# Results for films with (11-20) faces: ionisation energy and minimum direct gap

For 13 films with (11-20) faces, the ionisation energy and minimum direct gap were calculated with LDA using CP2K, and the results are given below.

```
crystal          crystal structure                    film  ionisation energy (eV)  minimum direct gap (eV)
ScZnAlO4(11-20)                R3m                   6.5 Å                    5.61                      2.7
ZnAlPS(11-20)                    –  13 Å, P at the surface                    5.93                      1.9
SnPbTeSe(11-20)                R3m                   6.6 Å                    4.64                      0.5
ZnCdTe2(11-20)                P3m1                   4.4 Å                    5.72                      2.6
GaTlAsP(11-20)                 R3m                   6.2 Å                    5.18                      0.5
NaYAsBr(11-20)                 R3m                   4.1 Å                    4.48                      1.4
YSc2AlN4(11-20)                R3m                   6.3 Å                    3.73                      1.5
AlGaSbAs(11-20)                R3m                   4.1 Å                    5.29                      1.6
CuCl(11-20)               wurtzite                   7.4 Å                    5.55                      1.4
Cd2TeSe(11-20)                 R3m                   4.5 Å                    5.66                      2.0
AlGaB2N4(11-20)               P3m1                   5.8 Å                    5.35                      2.1
Zn2SeS(11-20)                  R3m                   7.8 Å                    5.85                      2.2
GeSn2C(11-20)                  R3m                   5.9 Å                    4.50                      0.4
```

A larger minimum direct gap generally went together with a higher ionisation energy. ScZnAlO4(11-20) and ZnAlPS(11-20) did not follow this tendency. ScZnAlO4(11-20) had the larger minimum direct gap of the two (2.7 eV against 1.9 eV), but its ionisation energy of 5.61 eV was lower than the 5.93 eV of ZnAlPS(11-20). YSc2AlN4(11-20) and GaTlAsP(11-20) formed a further exception: YSc2AlN4(11-20) had the larger minimum direct gap of the two (1.5 eV against 0.5 eV), yet its ionisation energy of 3.73 eV was lower than the 5.18 eV of GaTlAsP(11-20). At 5.93 eV, ZnAlPS(11-20) showed the highest ionisation energy of the table. YSc2AlN4(11-20) showed the lowest ionisation energy, at 3.73 eV.